### Crystals of space group Fmmm that contain tungsten and their calculated density and lattice parameter a

The following table reports the density and lattice parameter a of 8 crystals of space group Fmmm that contain tungsten. All values were computed at the PBE level with SIESTA 5.4.2.

```
crystal  density (g/cm³)  a (Å)
Ti3W4             12.651  3.173
NbW2              15.215  3.214
TaW2              18.094  3.217
W2Mo3             13.586  3.175
AgW4              16.980  3.184
AgW6              17.465  3.188
AgW2              15.821  3.196
W3Mo2             15.376  3.178
```

The density is highest for TaW2 (18.094 g/cm³) and lowest for Ti3W4 (12.651 g/cm³). There is a tendency for the lattice parameter a to increase along with the density: crystals with a higher density mostly have a larger lattice parameter a. Not all crystals follow this pattern. The density is higher for AgW4 (16.980 g/cm³) than for NbW2 (15.215 g/cm³), whereas the lattice parameter a of AgW4 (3.184 Å) is smaller than that of NbW2 (3.214 Å).